Minimum direct gaps of crystals that contain cobalt

Below are 8 crystals that contain cobalt. The columns give their minimum direct gaps. These values come from G0W0@PBE calculations in VASP. A separate relaxation with PBE gave the crystal structures. Unlike the other values, the mean atomic mass is not computed. It comes from the formula alone.

```
crystal	structure	mean atomic mass (u)	minimum direct gap (eV)
Zr4Co4BiSb3	P-43m	97.91	1.85
TiCoSb	half-Heusler	76.19	1.96
Zr2Co2SbP	R3m	75.51	1.36
InCo3SnS2	R-3m	67.78	0.62
CoAsP	P2_1	54.94	0.91
VCoSi	half-Heusler	45.99	1.76
Na2GaCoO4	P-3m1	29.83	1.99
LiCoO2	P6_3mc	24.47	1.95
```

In this table, the minimum direct gap and the mean atomic mass show no clear relation. The minimum direct gap ranges from 0.62 eV to 1.99 eV. The low end is InCo3SnS2. The high end is Na2GaCoO4.